The table lists the volume per atom and density of 14 crystals of three elements, calculated with PET-OMat-S in UPET 0.3.1. The mean atomic mass is not a calculated result but follows from the formula.

| crystal | structure | mean atomic mass (u) | volume per atom (Å³) | density (g/cm³) |
|---|---|---|---|---|
| Ge2Pb3Te5 | R-3m | 140 | 31.9 | 7.31 |
| Mn2TeS | P3m1 | 67 | 26.6 | 4.20 |
| SnPb3S4 | P4/mmm | 109 | 26.5 | 6.79 |
| LaZn3Pb2 | P6/mmm | 125 | 24.9 | 8.33 |
| Li2P2C | I4/mmm | 18 | 24.2 | 1.21 |
| LiSbS3 | R3c | 45 | 20.7 | 3.60 |
| LaZnNi | P-62m | 88 | 20.0 | 7.28 |
| HfTiSi2 | P4/mmm | 71 | 18.0 | 6.51 |
| MgNi4S8 | R-3m | 40 | 17.9 | 3.68 |
| TmCo3Ag2 | P6/mmm | 94 | 16.1 | 9.64 |
| PrCo2Si2 | I4/mmm | 63 | 15.7 | 6.66 |
| TiVGe | P4/nmm | 57 | 15.2 | 6.24 |
| Ta3Si5Ge | C2 | 84 | 15.0 | 9.30 |
| SrCuO2 | P4/mmm | 46 | 13.6 | 5.61 |

In most cases, a higher mean atomic mass goes with a higher density. The tendency does not hold for Ge2Pb3Te5 and TmCo3Ag2. The mean atomic mass of Ge2Pb3Te5 is higher, 140 u against 94 u, but its density, 7.31 g/cm³, is lower than that of TmCo3Ag2, 9.64 g/cm³. For Ge2Pb3Te5 the mean atomic mass is the higher, yet the density is the lower. This is explained by the volume per atom: 31.9 Å³ for Ge2Pb3Te5, compared with 16.1 Å³ for TmCo3Ag2. The density ranges from 1.21 g/cm³ for Li2P2C to 9.64 g/cm³ for TmCo3Ag2. The mean density is 4.57 g/cm³ among the 4 crystals that contain sulfur and 6.81 g/cm³ among the others.